This table holds calculated band gaps for 7 crystals of three elements. The method was GLLB-SC, run in GPAW 26.7.0. Structural relaxation was done first, with r2SCAN, not with the method used for the values here. One column is different: the mean atomic mass is taken from the formula, not from the calculations.

| crystal | mean atomic mass (u) | band gap (eV) |
|---|---|---|
| Y3NbO7 (Cmmm) | 42.9 | 4.95 |
| Ga2HgTe4 (I-4) | 121.5 | 1.31 |
| Al2SiO5 (Cmcm) | 20.3 | 9.33 |
| Mg2PCl (P-6m2) | 28.8 | 3.44 |
| YScO3 (P2_1/m) | 36.4 | 7.42 |
| CoAsS (P2_13) | 55.3 | 1.24 |
| CsTaS3 (P6_3mc) | 82.0 | 1.22 |

On the whole, a crystal with a higher mean atomic mass has a smaller band gap. This is a tendency, not a law. Compare Y3NbO7 and Mg2PCl. Y3NbO7 has the higher mean atomic mass, 42.9 u against 28.8 u. But its band gap, 4.95 eV, is larger than the 3.44 eV of Mg2PCl. For the 3 crystals that contain oxygen, the band gap averages 7.23 eV. For all the others it averages 1.80 eV. Al2SiO5 has the largest band gap in the table, at 9.33 eV. CsTaS3 has the smallest band gap, at 1.22 eV.